# Calculated maximum atomic spin moment and density of states near the Fermi level for point defects in crystals that contain phosphorus

This table gives calculated values of the maximum atomic spin moment and density of states near the Fermi level for 9 point defects in crystals that contain phosphorus, obtained with PBE in VASP.

```
crystal      crystal structure                                                      defect  max. spin moment of an atom (μB)  DOS within 0.4 eV of the Fermi level (states/eV per atom)
FeNiP                    P-62m  Fe-on-P antisite (next to 3 Fe and 6 Ni), cell of 27 atoms                              2.85                                                      0.727
Fe4AsP                    P4mm                                                      25% Zn                              2.18                                                      0.972
Zr2Co6Cu6P7                 Pm                                                     7.14% C                              0.52                                                      0.549
Mn3Ni3AsP2                 P-6                                  Al-doped, cell of 27 atoms                              2.58                                                      0.705
Fe3P                       I-4                                                     12.5% S                              2.26                                                      0.920
KMnP                    P4/nmm           12.5% Rb, −1.5% biaxial strain in the (001) plane                              1.73                                                      0.690
Cs2TiPS                   Pmmm                                  Ge-doped, cell of 25 atoms                              0.98                                                      0.607
CsMn2P2                 I4/mmm                                  Te-doped, cell of 25 atoms                              2.01                                                      0.690
CaCo2P2                 I4/mmm                                 P vacancy, cell of 24 atoms                              0.46                                                      0.684
```

Of the crystals listed, Fe4AsP with 25% Zn has the highest density of states near the Fermi level, 0.972 states/eV per atom, and Zr2Co6Cu6P7 with 7.14% C has the lowest, 0.549 states/eV per atom. Sorted by maximum atomic spin moment, the crystals fall roughly into the same order by density of states near the Fermi level. A larger maximum atomic spin moment usually comes with a higher density of states near the Fermi level. The Fe-on-P antisite in FeNiP and Fe4AsP with 25% Zn run against this tendency. Although the maximum atomic spin moment of the Fe-on-P antisite in FeNiP is larger, 2.85 μB as against 2.18 μB, its density of states near the Fermi level (0.727 states/eV per atom) is lower than that of Fe4AsP with 25% Zn (0.972 states/eV per atom). Of the crystals in the table, 3 contain iron. Their mean density of states near the Fermi level is 0.873 states/eV per atom, against 0.654 states/eV per atom for the remaining crystals.